# Calculated defect formation energy and maximum shift of a host atom of point defects in crystals that contain boron

The table below lists the defect formation energy and maximum shift of a host atom of 16 point defects in crystals that contain boron, all calculated with LDA in VASP 6.6.1.

| crystal | crystal structure | defect | defect formation energy (eV) | max. shift of a host atom (Å) |
|---|---|---|---|---|
| Al5BP2N4 | P3m1 | Al vacancy (site 3 of 5), cell of 35 atoms | 1.823 | 2.07 |
| InBP2 | R3m | P interstitial, cell of 29 atoms | -0.408 | 1.77 |
| GaB2AsN2 | Cm | B vacancy (2-fold site), cell of 35 atoms | 0.741 | 0.46 |
| B2PN | R3m | B vacancy (next to 3 N and 1 P), cell of 27 atoms | 0.828 | 0.38 |
| Mo2BC | R-3m | B interstitial, cell of 29 atoms | 0.718 | 0.29 |
| AlGaB2N4 | P3m1 | N vacancy (next to 4 B), cell of 31 atoms | 6.249 | 0.27 |
| AlBAs2 | R3m | As-on-Al antisite, cell of 28 atoms | 2.063 | 0.23 |
| Ru2B3 | P6_3/mmc | Ru-on-B antisite (6-fold site), cell of 40 atoms | 8.232 | 0.18 |
| VBC | P-6m2 | C vacancy, cell of 35 atoms | -0.534 | 0.18 |
| BP | wurtzite | B-on-P antisite, cell of 36 atoms | 2.326 | 0.14 |
| MgB2 | P6/mmm | H interstitial, cell of 25 atoms | 0.448 | 0.12 |
| LuNi2B2C | I4/mmm | C interstitial, cell of 31 atoms | 2.121 | 0.11 |
| AlRe2B2 | Cmmm | B vacancy, cell of 24 atoms | -0.774 | 0.10 |
| AlB3As2P2 | R3m | Al-on-As antisite (4-fold site), cell of 32 atoms | 1.698 | 0.08 |
| NbReB4 | P-6m2 | Nb vacancy, cell of 47 atoms | 4.969 | 0.05 |
| LaB4C2 | P4/mmm | La vacancy, cell of 27 atoms | 1.821 | 0.03 |

Knowing the defect formation energy of a crystal in this set says little about its maximum shift of a host atom.